Calculated elastic constant C44, Young's modulus and elastic constant C11 of crystals that contain rhodium

The table lists elastic constant C44, Young's modulus and elastic constant C11 for 14 crystals that contain rhodium. All values were calculated with MACE-MPA-0 in MACE.

```
crystal	C44 (GPa)	Young's modulus (GPa)	C11 (GPa)
Co4Rh (I4/mmm)	145	267.34	360.8
NbCo2Rh (P4/mmm)	144	291.95	373.8
Co2RhIr (R-3m)	115	348.29	502.7
Ni2Rh7 (P-31m)	109	322.78	455.6
MnRh (CsCl type)	105	205.26	258.4
Co3Rh2Ru (P3m1)	92	301.45	440.5
Zr3Al3Cu2Rh (P-62m)	73	137.62	172.1
Rh2As (antifluorite)	65	216.40	356.9
Cu3Rh (R-3m)	55	165.11	258.4
Sr3Rh2O7 (I4/mmm)	47	136.13	196.3
Ba3RhSbO7 (I4mm)	42	118.42	174.9
Y2ZnRh (P4/mmm)	32	89.25	125.5
TiAlRh (P3m1)	31	83.84	155.8
Al2CuRh2 (P3m1)	21	99.61	204.3
```

Crystals with a higher elastic constant C44 mostly have a higher Young's modulus as well. Co4Rh and Ni2Rh7 go against this: Co4Rh has the higher elastic constant C44 of the two (145 GPa against 109 GPa), yet its Young's modulus is lower, 267.34 GPa against 322.78 GPa. For the 4 entries that contain cobalt, the mean elastic constant C44 comes to 124 GPa, while the rest come to 58 GPa.